**Results for crystals of three elements: band gap, maximum zone-centre phonon frequency without LO shift and minimum optical phonon frequency**

The values in this table were calculated, not taken from elsewhere: band gap, maximum zone-centre phonon frequency without LO shift and minimum optical phonon frequency for 9 crystals of three elements, from PBE runs in Quantum ESPRESSO.

| crystal | structure | band gap (eV) | max. phonon at Γ, no LO shift (cm⁻¹) | min. optical phonon at Γ (cm⁻¹) |
|---|---|---|---|---|
| BeSO4 | I-4 | 6.916 | 1088.7 | 165 |
| TaAlRu2 | P4/mmm | 0.000 | 353.4 | 134 |
| ZrHfO4 | Cmmm | 3.633 | 759.5 | 107 |
| Al2CS | P3m1 | 1.649 | 711.6 | 149 |
| Ga3AlN4 | P-43m | 2.177 | 678.1 | 187 |
| TiCoSi | P-62m | 0.000 | 435.0 | 95 |
| KNaO | half-Heusler | 1.683 | 236.4 | 159 |
| VNiSi | half-Heusler | 0.000 | 321.8 | 268 |
| CaZn2N2 | P-3m1 | 0.634 | 428.8 | 146 |

I split the table into the 3 crystals that contain oxygen and the remainder. The mean band gap was 4.077 eV for the first group and 0.743 eV for the second. Crystals with a higher maximum zone-centre phonon frequency without LO shift mostly had a larger band gap as well. One exception was TiCoSi: its maximum zone-centre phonon frequency without LO shift was higher than that of KNaO (435.0 cm⁻¹ against 236.4 cm⁻¹), yet its band gap was smaller (0.000 eV against 1.683 eV).